**Results for crystals that contain thallium: heat capacity at 300 K, mean nearest-neighbour distance and Grüneisen parameter**

For 6 crystals that contain thallium, the heat capacity at 300 K, mean nearest-neighbour distance and Grüneisen parameter were calculated with PBEsol using VASP. The results are collected in the following table.

```
crystal            isobaric heat capacity at 300 K (J/(K·mol of atoms))  mean nearest-neighbour distance (Å)  Grüneisen parameter at 300 K
NaTl2RhF6 (Fm-3m)                                                 23.52                                 2.21                           2.1
Ca3TlN (Pm-3m)                                                    24.09                                 2.64                           1.4
YTlTeS (C2/m)                                                     24.70                                 2.92                           1.6
Y2Tl2Te3S (Cm)                                                    24.87                                 2.99                           1.5
Tl2Bi2Te3Se (Cm)                                                  25.39                                 3.09                           1.7
Y2TlAg (Heusler)                                                  25.51                                 3.18                           1.6
```

The mean nearest-neighbour distance ranges from 2.21 Å for NaTl2RhF6 to 3.18 Å for Y2TlAg. Each crystal occupies the same position in the ordering by mean nearest-neighbour distance as in the ordering by heat capacity at 300 K.